**Crystals of three elements: calculated median optical transition energy, extinction coefficient at 193 nm and onset of strong absorption**

The table below lists the median optical transition energy, extinction coefficient at 193 nm and onset of strong absorption of 13 crystals of three elements, as calculated with r2SCAN (shifted to the DD-r2SCANH gap) in VASP.

| crystal | structure | median optical transition energy (eV) | extinction coefficient at 193 nm | onset of absorption above 10 per μm (eV) |
|---|---|---|---|---|
| RbCdF3 | cubic perovskite | 20.01 | 0.0 | 10.0 |
| KCdF3 | cubic perovskite | 19.68 | 0.0 | 10.2 |
| CsCdF3 | cubic perovskite | 17.92 | 0.0 | 9.5 |
| NaCdF3 | cubic perovskite | 17.87 | 0.0 | 9.9 |
| MgSiO3 | Cmcm | 17.56 | 0.0 | 9.8 |
| SrBi2O6 | P-31m | 9.57 | 0.5 | 4.2 |
| Bi2TeO6 | Cmce | 8.73 | 0.9 | 4.4 |
| SiGe6O8 | F-43m | 8.42 | 0.9 | 5.1 |
| SrTiO3 | cubic perovskite | 8.23 | 1.6 | 4.3 |
| CaTiO3 | cubic perovskite | 8.20 | 1.8 | 4.5 |
| SiPb6O8 | F-43m | 7.26 | 1.8 | 4.6 |
| SiSn6O8 | F-43m | 6.48 | 1.7 | 4.1 |
| CdGeP2 | I-42d | 4.53 | 2.6 | 2.5 |

Across the table, crystals with a higher onset of strong absorption mostly have a higher median optical transition energy as well, although the link is not strict. The comparison between SiPb6O8 and SrBi2O6 departs from this pattern, since SiPb6O8 has the higher onset of strong absorption, 4.6 eV against 4.2 eV, while its median optical transition energy is lower, 7.26 eV against 9.57 eV.

Averaged over the 4 crystals that contain fluorine, the onset of strong absorption is 9.9 eV. For the rest of the table the mean is 4.8 eV. With one element stepping down its group through SiGe6O8 5.1 eV, SiSn6O8 4.1 eV, SiPb6O8 4.6 eV, the onset of strong absorption follows no single direction.